**Crystals of space group P-4m2: band gaps**

Here are calculated band gaps for 7 crystals of space group P-4m2. The calculations were done with PBEsol in GPAW 26.7.0. Before these calculations, the structures had been relaxed with r2SCAN. The mean atomic mass needs no calculation and follows directly from each formula.

```
crystal     band gap (eV)  mean atomic mass (u)
Si7C                  0.0                    26
Mg2Cu2SnSb            0.0                    69
SnC3                  0.3                    39
AgGaS2                0.6                    60
LaNbO4                1.3                    49
YNbO4                 1.6                    41
ScNbO4                1.8                    34
```

ScNbO4 1.8 eV, YNbO4 1.6 eV, LaNbO4 1.3 eV: replacing one element by heavier members of its group lowers the band gap at every step. In this set, band gap and mean atomic mass do not seem to be related in any clear way. Averaged over the 3 crystals that contain niobium, the band gap is 1.6 eV, against 0.2 eV for the rest.